Table 1 gives calculated values of formation energy, lattice parameter a and density for 7 crystals with the Heusler structure. The calculations used PET-OMat-S and were run in UPET. Mean atomic masses are fixed by the composition. They do not depend on the calculations.

| crystal | formation energy (eV/atom) | mean atomic mass (u) | a (Å) | density (g/cm³) |
|---|---|---|---|---|
| LiCu2Ge | −0.1950 | 51.67 | 5.8911 | 6.714 |
| Al2CuAg | −0.0151 | 56.34 | 6.2089 | 6.254 |
| AlNi2Mo | −0.1931 | 60.08 | 5.9049 | 7.753 |
| LiMgPd2 | −0.6165 | 61.02 | 6.1947 | 6.820 |
| MnAlRu2 | −0.3971 | 71.02 | 4.2144 | 8.911 |
| NbCo2Pt | −0.1612 | 101.46 | 6.0240 | 12.332 |
| Mn2WSn | 0.1318 | 103.11 | 6.0964 | 12.090 |

Crystals with a higher mean atomic mass tend to have a higher density. The trend does not hold for Al2CuAg relative to LiCu2Ge. The mean atomic mass is higher for Al2CuAg (56.34 u) than for LiCu2Ge (51.67 u). The density of Al2CuAg (6.254 g/cm³) is nonetheless lower than that of LiCu2Ge (6.714 g/cm³). Al2CuAg is less dense than LiCu2Ge despite its heavier atoms. The explanation lies entirely in atomic volume. The volume per atom is 14.960 Å³ for Al2CuAg and 12.778 Å³ for LiCu2Ge. Of the crystals listed, NbCo2Pt has the highest density, at 12.332 g/cm³. The lowest density belongs to Al2CuAg, at 6.254 g/cm³.